Crystals that contain hafnium, with mean nearest-neighbour distance and density

The table lists mean nearest-neighbour distance and density for 8 crystals that contain hafnium. All values were calculated with WC in Quantum ESPRESSO.

| crystal | mean nearest-neighbour distance (Å) | density (g/cm³) |
|---|---|---|
| ZrHfO4 (P-4m2) | 2.07 | 8.37 |
| Hf2Zn (I4/mmm) | 2.87 | 12.25 |
| HfTiB4 (P6/mmm) | 1.99 | 8.22 |
| HfCr2 (P6_3/mmc) | 2.60 | 10.86 |
| HfO2 (P4_2/mnm) | 2.09 | 9.31 |
| HfTeF2 (P4/mmm) | 2.23 | 6.10 |
| HfTaRu4Si4 (P4/mmm) | 2.46 | 9.71 |
| HfCo2Si2 (I4/mmm) | 2.34 | 8.99 |

Where the mean nearest-neighbour distance is larger, the density is usually higher as well. The trend is not followed by HfTeF2 and ZrHfO4. The mean nearest-neighbour distance of HfTeF2 is larger (2.23 Å, against 2.07 Å for ZrHfO4), while the density of HfTeF2, at 6.10 g/cm³, is lower than the 8.37 g/cm³ of ZrHfO4. The highest density is found for Hf2Zn (12.25 g/cm³), the lowest for HfTeF2 (6.10 g/cm³).